Computed elastic constant C33, shear modulus, maximum zone-centre phonon frequency without LO shift and c-axis lattice thermal conductivity at 300 K, crystals that contain gallium

Here we list 7 crystals that contain gallium together with their elastic constant C33, shear modulus, maximum zone-centre phonon frequency without LO shift and c-axis lattice thermal conductivity at 300 K. The values are results of PET-OMAD-S calculations that we run in UPET.

| crystal | structure | C33 (GPa) | shear modulus (GPa) | max. phonon at Γ, no LO shift (cm⁻¹) | c-axis lattice thermal conductivity at 300 K (W/(m K)) |
|---|---|---|---|---|---|
| Al2GaN3 | P3m1 | 399 | 109 | 767.41 | 83.25 |
| AlGa3P4 | P3m1 | 165 | 43 | 433.83 | 38.24 |
| Ga3AsP2 | P3m1 | 148 | 42 | 358.13 | 28.94 |
| AlGaSbAs | R3m | 110 | 30 | 350.31 | 22.85 |
| Ga2In5As7 | R3m | 104 | 26 | 249.55 | 10.19 |
| GaInAs2 | P-4m2 | 85 | 29 | 236.39 | 14.57 |
| GaCd2AgSe4 | I-42m | 64 | 17 | 231.24 | 2.66 |

If we rank the crystals by shear modulus, the ranking by c-axis lattice thermal conductivity at 300 K comes out identical.